**Band gaps computed for crystals of space group P312**

We used VASP 6.6.1 with r2SCAN to calculate the band gaps of 15 crystals of space group P312, and the table summarizes what came out. Before the calculations, the structures were relaxed with a different method, PBE. The mean atomic mass is not a result of the calculations but follows directly from the formula.

\begin{tabular}{lrr}
\hline
crystal & band gap (eV) & mean atomic mass (u) \\
\hline
MoGePbO6 & 0.963 & 52 \\
LaZrTaO6 & 4.636 & 56 \\
Al10WMo & 0.000 & 46 \\
PbSbAsO6 & 2.398 & 56 \\
LaTiAsO6 & 3.030 & 40 \\
Mn3ZnCd2Te6 & 0.000 & 102 \\
LaTaVO6 & 0.000 & 52 \\
SrGeTeS6 & 0.240 & 53 \\
LaTiTaO6 & 3.870 & 52 \\
MnCdTe2 & 0.000 & 106 \\
LuTiSO6 & 0.000 & 39 \\
LuTiSeO6 & 0.000 & 44 \\
LaTiSbO6 & 3.295 & 45 \\
SrMoGeO6 & 2.242 & 39 \\
CaMoGeO6 & 2.236 & 34 \\
\hline
\end{tabular}

The mean band gap is 2.966 eV among the 5 crystals that contain lanthanum and 0.808 eV among those that do not. The band gap does not follow the mean atomic mass in any evident way here.